### Density of states near the Fermi level and Fermi velocity in a set of crystals that contain nickel

Using WC in FLEUR, the density of states near the Fermi level and Fermi velocity were calculated for 12 crystals that contain nickel, and these values make up the table below. For the structures, I used geometries that had been relaxed earlier with PBE.

```
crystal            DOS within 0.2 eV of the Fermi level (states/eV per atom)  mean Fermi velocity (×10⁵ m/s)
Co2NiRu (P4/mmm)                                                        1.42                             2.5
CoNiRu2 (Pmmm)                                                          1.31                             3.4
Ni2RuSi (Heusler)                                                       1.20                             1.7
FeCoNi2 (F-43m)                                                         1.14                             2.2
VNi2Sb (Heusler)                                                        1.08                             2.0
FeNi (R-3m)                                                             0.92                             3.4
NiCuAgPt (Pmmm)                                                         0.70                             3.9
NiPtAsI (P3m1)                                                          0.62                             3.4
MnNi2Sb (Heusler)                                                       0.59                             4.3
Al3Ni (I4/mmm)                                                          0.50                             6.8
NiAgSn2 (P-3m1)                                                         0.45                             7.5
Al2Ni (Immm)                                                            0.26                             7.8
```

At 1.42 states/eV per atom, the density of states near the Fermi level of Co2NiRu is the highest in the table, whereas Al2Ni has the lowest density of states near the Fermi level, with 0.26 states/eV per atom. There is a tendency in the table for a higher density of states near the Fermi level to go together with a lower Fermi velocity, even if not every crystal fits it.

One exception can be seen when comparing CoNiRu2 with VNi2Sb. Although CoNiRu2 has the higher density of states near the Fermi level (1.31 states/eV per atom against 1.08 states/eV per atom), its Fermi velocity of 3.4 ×10⁵ m/s is higher than that of VNi2Sb, which is 2.0 ×10⁵ m/s. The crystals Co2NiRu and Ni2RuSi break the pattern as well, since Co2NiRu combines the higher density of states near the Fermi level of the two (1.42 states/eV per atom vs. 1.20 states/eV per atom) with a higher Fermi velocity (2.5 ×10⁵ m/s vs. 1.7 ×10⁵ m/s). A mean density of states near the Fermi level of 1.31 states/eV per atom is found for the 3 crystals that contain ruthenium, against 0.70 states/eV per atom for all the others.